Calculated band gap, mean nearest-neighbour distance and elastic constant C11 of crystals of space group P4/mmm that contain oxygen

The table lists the band gap, mean nearest-neighbour distance and elastic constant C11 of 13 crystals of space group P4/mmm that contain oxygen, calculated with PBEsol in Quantum ESPRESSO. As is usual for PBEsol, the calculated band gaps tend to be smaller than measured ones.

```
crystal    band gap (eV)  mean nearest-neighbour distance (Å)  C11 (GPa)
InHgO                0.0                                2.416         92
InAgO                0.0                                2.264         96
NaCdO2               0.0                                2.239        149
NaPbO2               0.0                                2.267        163
CdCoO2               0.0                                2.225        223
SrAuO2               0.0                                2.248        306
NaLaZr2O6            3.1                                2.207        311
LiTiO2               0.0                                1.971        314
CaCuO2               0.0                                2.052        334
KLaHf2O6             3.5                                2.196        351
BaHf2PbO6            3.4                                2.233        352
CaHfSO2              2.1                                2.298        358
Rb2TaNbO6            1.5                                2.174        415
```

Of the crystals listed, Rb2TaNbO6 has the highest elastic constant C11, at 415 GPa, and InHgO the lowest elastic constant C11, at 92 GPa. Where the elastic constant C11 is higher, the band gap is mostly larger too.

A counterexample is Rb2TaNbO6, whose elastic constant C11 of 415 GPa is higher than the 351 GPa of KLaHf2O6, while its band gap, 1.5 eV, is smaller than the 3.5 eV found for KLaHf2O6. CaCuO2 and NaLaZr2O6 form another exception. Although the elastic constant C11 of CaCuO2 is higher (334 GPa against 311 GPa), its band gap is smaller (0.0 eV against 3.1 eV).